**Mean nearest-neighbour distance, shear modulus, maximum zone-centre phonon frequency without LO shift and Poisson's ratio of crystals that contain zinc**

LAMMPS was used to calculate mean nearest-neighbour distance, shear modulus, maximum zone-centre phonon frequency without LO shift and Poisson's ratio at the rigid-ion Morse level for 13 crystals that contain zinc, and the table reports the values obtained.

```
crystal                mean nearest-neighbour distance (Å)  shear modulus (GPa)  max. phonon at Γ, no LO shift (cm⁻¹)  Poisson's ratio
Sc2ZnO4 (spinel)                                      2.05                75.79                                742.47             0.30
MgZn4O5 (I-4m2)                                       1.97                36.24                                683.48             0.38
CaZn6O7 (Imm2)                                        1.98                28.52                                665.46             0.40
Zn5CoO6 (P3m1)                                        1.96                37.85                                657.16             0.38
Nd2TiZnO6 (P4/mmm)                                    2.06                84.65                                759.05             0.26
MgZn4O5 (P6_3mc)                                      1.97                37.28                                694.89             0.38
ZnO (zinc blende)                                     1.96                37.99                                472.20             0.38
CaZn3O4 (R-3m)                                        2.14                87.42                                690.53             0.27
MgZnSn4O10 (Amm2)                                     1.99                70.71                                833.76             0.29
ZnO (wurtzite)                                        1.96                39.18                                658.32             0.38
MgZn5O6 (P31m)                                        1.96                37.51                                653.03             0.38
ZnSiO3 (R-3)                                          1.75                80.98                                922.37             0.32
MgZnGeO4 (I2_12_12_1)                                 1.79                35.28                                877.61             0.36
```

Crystals with a higher shear modulus mostly have a lower Poisson's ratio. The tendency does not hold for Zn5CoO6 compared with MgZnGeO4. Although the shear modulus of Zn5CoO6 is higher (37.85 GPa against 35.28 GPa), its Poisson's ratio, 0.38, is higher than the 0.36 of MgZnGeO4.